# Point defects in crystals that contain cobalt: density of states near the Fermi level and defect formation energy

Below are density of states near the Fermi level and defect formation energy of 17 point defects in crystals that contain cobalt. None of the values is measured. They were computed in VASP 6.6.1 with PBEsol.

| crystal | crystal structure | defect | DOS within 0.4 eV of the Fermi level (states/eV per atom) | defect formation energy (eV) |
|---|---|---|---|---|
| CeCoSi | P4/nmm | Co-on-Si antisite, cell of 24 atoms | 2.601 | 2.063 |
| TaCo4Mo | F-43m | Co-on-Mo antisite, cell of 24 atoms | 1.535 | 0.246 |
| ZrCo2 | cubic Laves | Co vacancy, cell of 23 atoms | 1.281 | 1.989 |
| MnCo4Ni3 | P-4m2 | Ni-on-Mn antisite, cell of 32 atoms | 1.255 | 0.005 |
| Co3Ir | P-6m2 | Co vacancy (next to 9 Co and 3 Ir), cell of 35 atoms | 1.206 | 1.960 |
| Fe4Co3Rh | P4/mmm | Co vacancy (site 3 of 3), cell of 31 atoms | 0.806 | 1.808 |
| Zr6Al16Co7 | Fm-3m | Zr-on-Co antisite (site 1 of 2), cell of 29 atoms | 0.803 | 3.999 |
| Hf2CoCu | P4/mmm | Hf vacancy, cell of 31 atoms | 0.799 | 2.150 |
| FeCo | CsCl type | B interstitial, cell of 33 atoms | 0.753 | 1.061 |
| Al5Co2Ni3 | Cmmm | Ni-on-Al antisite (next to 6 Co and 2 Ni), cell of 40 atoms | 0.559 | 1.456 |
| Al5Co2 | P6_3/mmc | Co-on-Al antisite (next to 8 Al and 4 Co), cell of 28 atoms | 0.498 | 0.267 |
| Al4CoNiPt2 | Amm2 | Co vacancy, +1.5% biaxial strain in the (001) plane, cell of 31 atoms | 0.451 | 0.748 |
| Al5Co2Cu2Pt | P4mm | Al vacancy (site 1 of 5), cell of 39 atoms | 0.433 | 2.179 |
| Co2NiSi6 | P-3m1 | Ni-on-Si antisite (next to 1 Co and 3 Ni), cell of 36 atoms | 0.359 | 1.072 |
| CoNi3Si3Ge | Pm | Ge-on-Ni antisite (next to 2 Co, 2 Ge, 2 Ni and 4 Si), cell of 32 atoms | 0.343 | 2.749 |
| CaAl9CoAu | P-6m2 | Co-on-Al antisite (10-fold site), cell of 24 atoms | 0.287 | −0.561 |
| CoNiSi4 | R-3m | Ni interstitial, cell of 25 atoms | 0.208 | 0.505 |

No clear trend links the density of states near the Fermi level to the defect formation energy here.